**Crystals of space group P3m1 and their calculated elastic constant C13, elastic constant C11, elastic constant C44 and shear modulus**

The table gives the elastic constant C13, elastic constant C11, elastic constant C44 and shear modulus calculated for 10 crystals of space group P3m1. The calculations were performed with MACE 0.3.16 at the MACE-MPA-0+D3(BJ) level.

```
crystal	C13 (GPa)	C11 (GPa)	C44 (GPa)	shear modulus (GPa)
Al2GaIn3N6	84.86	228.6	43.5	59
AlGaPN	57.72	141.3	36.3	41
Ga6As5N	47.06	110.5	27.5	28
TiSn2SeS5	10.42	128.8	10.6	23
TiSn2Se3S3	7.30	121.2	9.6	21
MgZnSe2	35.37	83.4	14.7	18
Sn2Se3S	8.56	98.3	8.4	18
BiSb5Se6	31.78	73.0	24.3	17
Al2TeSe	13.26	67.5	10.7	15
CdHgTeSe	26.60	59.6	10.0	12
```

Among the crystals considered, Al2GaIn3N6 has the highest shear modulus, at 59 GPa, while the lowest shear modulus, 12 GPa, is obtained for CdHgTeSe. A higher shear modulus is generally accompanied by a higher elastic constant C11, although the trend is not strict. This tendency does not hold for Ga6As5N and TiSn2SeS5. Although Ga6As5N has the higher shear modulus of the two (28 GPa against 23 GPa), its elastic constant C11, 110.5 GPa, is lower than that of TiSn2SeS5, 128.8 GPa. The mean shear modulus amounts to 18 GPa for the 7 crystals that contain selenium and to 43 GPa for the others.